The table below covers 12 films with (001) faces that contain iron and gives the mean nearest-neighbour distance, net spin moment per atom and surface energy of each. PBE calculations in GPAW 26.7.0 supply every value.

```
crystal          crystal structure    film  mean nearest-neighbour distance (Å)  net moment per atom (μB)  surface energy (J/m²)
FeB(001)                      Pnma   4.0 Å                                1.871                      1.00                    2.7
Fe2Ni(001)                  I4/mmm   5.5 Å                                2.497                      2.14                    2.5
FeCo4(001)                    Immm  12.6 Å                                2.433                      1.87                    2.4
Fe2MoB4(001)                  Immm  18.9 Å                                1.948                      0.29                    2.3
Fe(001)                        fcc   3.5 Å                                2.471                      2.79                    2.2
Fe2CoNi(001)                  Cmcm   6.2 Å                                2.422                      2.05                    2.0
MnFe2CoNi2(001)               P2/m   6.1 Å                                2.442                      2.05                    1.9
FeMoGe2(001)                  P2_1   9.8 Å                                2.403                      0.41                    1.8
Fe2SiGe(001)                  P2_1   4.6 Å                                2.346                      0.96                    1.4
FeGe(001)                    P2_13   4.7 Å                                2.377                      1.05                    1.1
Fe2CuAuBi2(001)              P-4m2  15.2 Å                                2.713                      0.87                    0.4
MnFeO2(001)               I4_1/amd   4.5 Å                                2.146                      2.14                    0.4
```

The net spin moment per atom and the surface energy show no clear relation in this table.